## Computed estimated Vickers hardness, Debye temperature and elastic constant C11 of crystals that contain phosphorus

Here are 15 crystals that contain phosphorus with their estimated Vickers hardness, Debye temperature and elastic constant C11, calculated with SevenNet-l3i5 using SevenNet.

| crystal | structure | estimated Vickers hardness (GPa) | elastic Debye temperature (K) | C11 (GPa) |
|---|---|---|---|---|
| Al2In4As3P3 | P3m1 | 4.5 | 292 | 102.3 |
| In6As5P | P3m1 | 3.5 | 227 | 82.7 |
| AlGa3Sb3P | P3m1 | 3.1 | 228 | 69.6 |
| In2SbP | P-4m2 | 3.1 | 211 | 72.2 |
| Al5AsP4 | R3m | 5.9 | 466 | 146.2 |
| InP | zinc blende | 5.7 | 318 | 106.6 |
| GaP | zinc blende | 5.8 | 373 | 108.0 |
| Ga2SbP | P-4m2 | 4.6 | 283 | 103.7 |
| BP | zinc blende | 8.2 | 631 | 189.6 |
| AlGa2P3 | I-4m2 | 6.0 | 411 | 139.9 |
| B5As4P | R3m | 9.6 | 512 | 220.6 |
| In4AsP2N | R3m | 4.2 | 264 | 96.0 |
| GaAlP2 | P-4m2 | 6.1 | 432 | 143.5 |
| GaInP2 | P3m1 | 5.2 | 326 | 104.8 |
| B4P3N | P6_3mc | 18.7 | 966 | 324.8 |

There is a tendency for a higher Debye temperature to come with a higher elastic constant C11. Compare Al2In4As3P3 with Ga2SbP. The Debye temperature of Al2In4As3P3 is higher (292 K against 283 K), and still its elastic constant C11 of 102.3 GPa is lower than that of Ga2SbP, which is 103.7 GPa.

Averaged over the 3 crystals that contain boron, the Debye temperature comes to 703 K. For the rest it is 319 K. In terms of Debye temperature, the range runs from 211 K for In2SbP up to 966 K for B4P3N. Keep in mind that some of these crystals exist only on paper, and the calculations say nothing about whether each one can be made.